Results for crystals of the 2H-MoS2 type: lattice parameter a, c/a ratio and band gap

For 7 crystals of the 2H-MoS2 type, the table gives the lattice parameter a, c/a ratio and band gap as calculated with r2SCAN+rVV10 in the unnamed code.

| crystal | a (Å) | c/a | band gap (eV) |
|---|---|---|---|
| HgI2 | 4.16 | 3.46 | 0.66 |
| PtSe2 | 3.59 | 3.13 | 0.00 |
| MoTe2 | 3.54 | 4.00 | 0.87 |
| MoSe2 | 3.31 | 3.96 | 0.98 |
| SiS2 | 3.22 | 3.77 | 0.00 |
| MoS2 | 3.17 | 3.92 | 1.01 |
| WS2 | 3.17 | 3.94 | 1.13 |

Where the band gap is larger, the lattice parameter a is mostly smaller. An exception is MoTe2: its band gap is larger than that of SiS2 (0.87 eV against 0.00 eV), yet its lattice parameter a is larger (3.54 Å against 3.22 Å). In the series MoS2 3.17 Å, MoSe2 3.31 Å, MoTe2 3.54 Å, one element descends its group and the lattice parameter a grows steadily. The 3 crystals that contain sulfur have a mean lattice parameter a of 3.19 Å, the others one of 3.65 Å.